The values in the table were not taken from experiment but calculated with PET-MAD-S 1.6 in UPET: they gave the shear modulus, Poisson's ratio and lattice parameter a of 6 crystals of space group P3_121.

| crystal | shear modulus (GPa) | Poisson's ratio | a (Å) |
|---|---|---|---|
| CdTe | 16.6 | 0.33 | 4.541 |
| Te | 8.1 | 0.30 | 4.643 |
| S | 4.9 | 0.30 | 4.662 |
| HgTe | 7.0 | 0.28 | 4.679 |
| GeO2 | 26.2 | 0.22 | 5.003 |
| GeS2 | 13.4 | 0.31 | 5.901 |

In this set, the shear modulus ranged from 4.9 GPa for S to 26.2 GPa for GeO2. The lattice parameter a did not follow the shear modulus in any clear way here.